Consider the 11 cadmium-doped crystals in the table below, whose density of states near the Fermi level, distance to the site's neighbours and substitution energy have been obtained from r2SCAN calculations run in VASP 6.6.1.

| crystal | crystal structure | defect | DOS within 0.4 eV of the Fermi level (states/eV per atom) | mean distance to neighbours (Å) | substitution energy (eV) |
|---|---|---|---|---|---|
| AlB2 | P6/mmm | Cd-doped, cell of 24 atoms | 0.132 | 2.4863 | 2.557 |
| AlNi7 | Fm-3m | Cd-doped, cell of 32 atoms | 1.013 | 2.5596 | 2.510 |
| ZrAu2 | I4/mmm | Cd-doped, cell of 27 atoms | 0.544 | 2.9510 | 1.298 |
| TiNbAlC | P-6m2 | Cd-doped, cell of 32 atoms | 0.330 | 3.0034 | 1.152 |
| Nb3Bi | Pm-3n | Cd-doped, cell of 32 atoms | 0.884 | 2.9718 | 1.127 |
| Li8AlGa3Rh4 | P-43m | Cd-doped, cell of 32 atoms | 0.311 | 2.6820 | 1.111 |
| AlAs | rock salt | Cd-doped, cell of 32 atoms | 0.353 | 2.7598 | 0.716 |
| GaIn2Sb3 | P3m1 | Cd-doped, cell of 24 atoms | 0.183 | 2.7790 | 0.564 |
| In | I4/mmm | Cd-doped, cell of 27 atoms | 0.419 | 3.3100 | 0.132 |
| Al2GaInSb4 | P222 | Cd-doped, cell of 32 atoms | 0.342 | 3.2025 | −0.344 |
| Ag2O | CdI2 type | Cd-doped, cell of 27 atoms | 0.490 | 2.2377 | −1.585 |

The distance to the site's neighbours ranges from 2.2377 Å for Cd-doped Ag2O up to 3.3100 Å for Cd-doped In. The distance to the site's neighbours does not follow the substitution energy in any obvious way here. If we split the table, the 3 crystals that contain indium come to a mean distance to the site's neighbours of 3.0972 Å, and the remaining ones to 2.7064 Å. Each defect is neutral, and its energy is calculated for atoms exchanged with the pure elements.